The table below lists the volume per atom and density of 9 crystals of space group I4/mmm, which I calculated with PET-OMAD-S in UPET. Unlike the other values, the mean atomic mass follows from the chemical formula and not from the calculations.

```
crystal,volume per atom (Å³),density (g/cm³),mean atomic mass (u)
Hf2Ag,19.949,12.9,154.95
W2Si3,13.641,11.0,90.39
TaNb3C2N2,10.735,9.9,63.96
NbNi3,11.911,9.4,67.25
ZnSn4Te5,29.331,6.7,117.82
CrRe2MoO12,12.856,5.8,44.52
Na2La2Si3O10,10.800,5.1,33.41
ZrSi2,16.125,5.1,49.13
Ca3V2O7,11.175,4.1,27.84
```

- If we sort the table by volume per atom, TaNb3C2N2 comes at one end with 10.735 Å³ and ZnSn4Te5 at the other with 29.331 Å³.
- As a rough rule, the higher the mean atomic mass, the larger the volume per atom, with some exceptions.
- I would point to TaNb3C2N2 and CrRe2MoO12 as a case that goes against this. Although TaNb3C2N2 has the higher mean atomic mass (63.96 u, compared with 44.52 u), its volume per atom (10.735 Å³) is smaller than that of CrRe2MoO12 (12.856 Å³).
- Among the 3 crystals that contain oxygen, the volume per atom averages 11.610 Å³. Among the others it averages 16.949 Å³.